**Calculated density of states near the Fermi level and maximum atomic spin moment of films with (001) faces**

Below are density of states near the Fermi level and maximum atomic spin moment of 16 films with (001) faces, calculated with PBE using FLEUR.

```json
[
  {"crystal": "Ta2Fe(001)", "crystal structure": "–", "film": "10 Å, Fe at the surface", "DOS within 0.2 eV of the Fermi level (states/eV per atom)": 1.6, "max. spin moment of an atom (μB)": 2.02},
  {"crystal": "AlCo2Ru2(001)", "crystal structure": "–", "film": "7 Å, Co at the surface", "DOS within 0.2 eV of the Fermi level (states/eV per atom)": 1.5, "max. spin moment of an atom (μB)": 2.11},
  {"crystal": "Ag3Ir2(001)", "crystal structure": "–", "film": "10 Å, Ir at the surface", "DOS within 0.2 eV of the Fermi level (states/eV per atom)": 1.1, "max. spin moment of an atom (μB)": 1.10},
  {"crystal": "Ni2AgAu2(001)", "crystal structure": "–", "film": "7 Å, Ni at the surface", "DOS within 0.2 eV of the Fermi level (states/eV per atom)": 1.3, "max. spin moment of an atom (μB)": 0.51},
  {"crystal": "Ni(001)", "crystal structure": "fcc", "film": "8.8 Å", "DOS within 0.2 eV of the Fermi level (states/eV per atom)": 1.7, "max. spin moment of an atom (μB)": 0.78},
  {"crystal": "CrTe(001)", "crystal structure": "rock salt", "film": "14.3 Å", "DOS within 0.2 eV of the Fermi level (states/eV per atom)": 0.5, "max. spin moment of an atom (μB)": 3.84},
  {"crystal": "Fe4Ni(001)", "crystal structure": "–", "film": "7 Å, Fe at the surface", "DOS within 0.2 eV of the Fermi level (states/eV per atom)": 1.3, "max. spin moment of an atom (μB)": 2.89},
  {"crystal": "FeCoNi(001)", "crystal structure": "–", "film": "12 Å, Fe at the surface", "DOS within 0.2 eV of the Fermi level (states/eV per atom)": 0.9, "max. spin moment of an atom (μB)": 2.89},
  {"crystal": "Fe2NiO3(001)", "crystal structure": "–", "film": "13 Å, Fe at the surface", "DOS within 0.2 eV of the Fermi level (states/eV per atom)": 0.7, "max. spin moment of an atom (μB)": 3.59},
  {"crystal": "GdN(001)", "crystal structure": "–", "film": "10 Å, Gd at the surface", "DOS within 0.2 eV of the Fermi level (states/eV per atom)": 0.0, "max. spin moment of an atom (μB)": 6.94},
  {"crystal": "Mn2Fe2Ni(001)", "crystal structure": "–", "film": "7 Å, Mn at the surface", "DOS within 0.2 eV of the Fermi level (states/eV per atom)": 0.9, "max. spin moment of an atom (μB)": 3.72},
  {"crystal": "AlNi2Ru2(001)", "crystal structure": "–", "film": "7 Å, Ni at the surface", "DOS within 0.2 eV of the Fermi level (states/eV per atom)": 1.5, "max. spin moment of an atom (μB)": 0.67},
  {"crystal": "Fe2Ni(001)", "crystal structure": "I4/mmm", "film": "22.2 Å", "DOS within 0.2 eV of the Fermi level (states/eV per atom)": 0.9, "max. spin moment of an atom (μB)": 2.82},
  {"crystal": "Mn2Cd3(001)", "crystal structure": "–", "film": "11 Å, Mn at the surface", "DOS within 0.2 eV of the Fermi level (states/eV per atom)": 0.8, "max. spin moment of an atom (μB)": 4.08},
  {"crystal": "CoRh2(001)", "crystal structure": "–", "film": "12 Å, Co at the surface", "DOS within 0.2 eV of the Fermi level (states/eV per atom)": 1.4, "max. spin moment of an atom (μB)": 2.02},
  {"crystal": "Fe(001)", "crystal structure": "bcc", "film": "17.0 Å", "DOS within 0.2 eV of the Fermi level (states/eV per atom)": 1.1, "max. spin moment of an atom (μB)": 2.96}
]
```

Crystals with a larger maximum atomic spin moment mostly have a lower density of states near the Fermi level. Compare Ta2Fe(001) with Ni2AgAu2(001). Ta2Fe(001) has the larger maximum atomic spin moment, 2.02 μB against 0.51 μB, and still its density of states near the Fermi level of 1.6 states/eV per atom is higher than the 1.3 states/eV per atom of Ni2AgAu2(001). Likewise, AlCo2Ru2(001) has a larger maximum atomic spin moment than Ag3Ir2(001), 2.11 μB compared with 1.10 μB, while its density of states near the Fermi level is higher, with 1.5 states/eV per atom for AlCo2Ru2(001) and 1.1 states/eV per atom for Ag3Ir2(001). At the top of the range in maximum atomic spin moment stands GdN(001) with 6.94 μB. At the bottom stands Ni2AgAu2(001) with 0.51 μB.